The values below are calculated, not measured. They give the volume per atom, shortest interatomic distance and density of 11 crystals with the fcc structure, from PBEsol runs in the unnamed code.

```
crystal  volume per atom (Å³)  shortest distance (Å)  density (g/cm³)
Sr                       51.9                  4.188              2.8
Ca                       40.6                  3.858              1.6
Pb                       30.0                  3.487             11.5
Ce                       24.2                  3.240              9.6
Au                       17.0                  2.887             19.2
Ag                       16.7                  2.867             10.8
W                        16.0                  2.828             19.1
Os                       13.9                  2.702             22.7
Rh                       13.5                  2.673             12.7
Cu                       11.3                  2.519              9.3
Ni                       10.4                  2.449              9.4
```

Rank the crystals by shortest interatomic distance, then by volume per atom. The two rankings agree completely. Of all crystals here, Sr has the largest shortest interatomic distance. Its value is 4.188 Å. The smallest shortest interatomic distance belongs to Ni, with 2.449 Å.